### Computed lattice parameter a, density and band gap for crystals of space group P4/nmm that contain bismuth

We calculated the lattice parameter a, density and band gap of 11 crystals of space group P4/nmm that contain bismuth with r2SCAN, using VASP, and collected the results in the table below.

```
crystal  a (Å)  density (g/cm³)  band gap (eV)
MgTlBi    4.92             7.77          0.197
CsMnBi    4.89             6.01          0.882
RbZnBi    4.84             6.01          0.000
La2BiN    4.83             7.47          0.000
InAuBi    4.82            10.89          0.000
NaMgBi    4.70             4.95          0.769
NaMnBi    4.54             6.06          0.795
LiLaBi2   4.51             8.15          0.000
CaHgBiF   4.41             8.38          0.000
CaCdBiF   4.39             6.92          0.656
CaZnBiF   4.23             6.63          0.480
```

By lattice parameter a, MgTlBi comes out on top with 4.92 Å and CaZnBiF at the bottom with 4.23 Å. In this set, the density and the lattice parameter a seem to vary independently of each other.